The table lists the calculated volume per atom and bulk modulus of 7 crystals that contain tantalum, obtained with PBE in CP2K.

```
crystal	volume per atom (Å³)	bulk modulus (GPa)
TaP4 (P4/mmm)	16.86	123
YTaO4 (Cmmm)	13.38	176
TaAl6W (P4/mmm)	15.62	132
TiTaRu2 (Heusler)	15.33	235
TaSi3Ge4 (P-43m)	23.35	70
Ta2S5 (Cmmm)	24.44	77
TaP (I4_1md)	15.83	205
```

In most cases the bulk modulus is lower where the volume per atom is larger. The tendency does not hold for TiTaRu2 and YTaO4: the volume per atom of TiTaRu2 is larger (15.33 Å³ against 13.38 Å³), while its bulk modulus is higher (235 GPa against 176 GPa). The volume per atom of TaAl6W (15.62 Å³) is close to that of TiTaRu2 (15.33 Å³), while the bulk modulus is 132 GPa and 235 GPa respectively.